# Results for crystals that contain cadmium: formation energy, elastic constant C33, band gap and elastic constant C11

Here we turn to 19 crystals that contain cadmium. Their formation energy, elastic constant C33, band gap and elastic constant C11, as listed in the table, come from calculations with PBEsol performed in VASP 6.6.1.

```
crystal,structure,formation energy (eV/atom),C33 (GPa),band gap (eV),C11 (GPa)
Zn3CdO4,R-3m,-1.2779,278,0.25,254.88
Zn3CdO4,P3m1,-1.3388,215,0.00,169.10
Be3CdSeS3,R3m,-0.7901,188,0.73,131.96
Cd2SeS,R-3m,-0.4930,117,0.00,119.62
CdAu3Pb,P3m1,-0.0497,120,0.00,112.85
Zn3CdSe2S2,R3m,-0.6809,121,1.21,106.53
Cd2GeO4,I-42d,-1.4019,104,1.04,93.39
CdO,P4_2/mnm,-0.9980,156,0.00,92.48
CdAg2S2,P-3m1,-0.1875,108,0.00,91.67
CdPbP2,P-4m2,0.1312,76,0.00,90.34
BaCdF4,R-3m,-2.9564,121,3.78,89.69
Cd2AsH,P4/mmm,0.1898,100,0.00,84.22
MgCdHgSe3,P3m1,-0.6511,77,0.21,76.00
HgCdSe2,P3m1,-0.3727,81,0.00,71.71
Cd4HgSe5,I-4,-0.4846,63,0.16,68.55
Mg2Zn2CdTe5,I-4m2,-0.5485,58,1.33,68.30
MgCdTe2,I-42d,-0.5976,49,1.50,48.72
GaInCdSe4,I-4,-0.5634,48,1.05,48.55
CsCdAs3O6,R3,-1.3064,76,2.49,32.91
```

The table shows a general tendency for the elastic constant C11 to rise with the elastic constant C33, even if individual crystals depart from it. The tendency is not without exceptions. Thus CdO has a higher elastic constant C33 than Cd2SeS (156 GPa against 117 GPa), yet its elastic constant C11 is lower: 92.48 GPa compared with 119.62 GPa. The elastic constant C11 ranges from 32.91 GPa for CsCdAs3O6 to 254.88 GPa for Zn3CdO4 (R-3m). Of the crystals listed, 4 contain zinc. Their mean elastic constant C11 is 149.70 GPa, against 83.51 GPa for the remainder.